The workflow computed density, maximum zone-centre phonon frequency without LO shift and minimum optical phonon frequency for 11 crystals that contain indium. It used PET-OMAD-S+D3(BJ) as the method and UPET as the program. The results are collected in the following table. The mean atomic mass is fixed by the composition. The calculations play no part in it.

\begin{tabular}{lrrrrr}
\hline
crystal & structure & density (g/cm³) & max. phonon at Γ, no LO shift (cm⁻¹) & min. optical phonon at Γ (cm⁻¹) & mean atomic mass (u) \\
\hline
YSc2InN4 & I-4m2 & 6.0 & 531.84 & 142 & 43.7 \\
Y2ScInN4 & P2/m & 6.4 & 593.82 & 113 & 49.2 \\
Al3InAs2N2 & C2 & 4.8 & 656.16 & 98 & 46.7 \\
NaInW2O8 & P2 & 7.3 & 903.92 & 84 & 52.8 \\
Ga4InP5 & I-4m2 & 4.4 & 377.70 & 57 & 54.9 \\
InB7N8 & Cm & 2.8 & 1457.71 & 54 & 18.9 \\
InCd2CuSe4 & I-42m & 5.9 & 212.48 & 42 & 89.9 \\
GaInSb2 & P-4m2 & 5.9 & 210.70 & 40 & 107.0 \\
In6SbAs4P & Pm & 5.7 & 317.22 & 29 & 95.1 \\
InBr & Cmcm & 5.7 & 111.59 & 25 & 97.4 \\
InB7N8 & Amm2 & 3.2 & 1644.39 & -214 & 18.9 \\
\hline
\end{tabular}

As a rule, the mean atomic mass is lower in crystals whose maximum zone-centre phonon frequency without LO shift is higher. Compare NaInW2O8 with YSc2InN4. The maximum zone-centre phonon frequency without LO shift is 903.92 cm⁻¹ for NaInW2O8 and 531.84 cm⁻¹ for YSc2InN4, so it is higher for NaInW2O8. The mean atomic mass is 52.8 u for NaInW2O8 and 43.7 u for YSc2InN4, which is higher for NaInW2O8.

The maximum zone-centre phonon frequency without LO shift is highest for InB7N8 (Amm2) (1644.39 cm⁻¹) and lowest for InBr (111.59 cm⁻¹). The 5 crystals that contain nitrogen have a mean maximum zone-centre phonon frequency without LO shift of 976.78 cm⁻¹. The other crystals have a mean maximum zone-centre phonon frequency without LO shift of 355.60 cm⁻¹. The phonon table lists imaginary frequencies as negative numbers. Where such a value appears, the structure is not stable as given.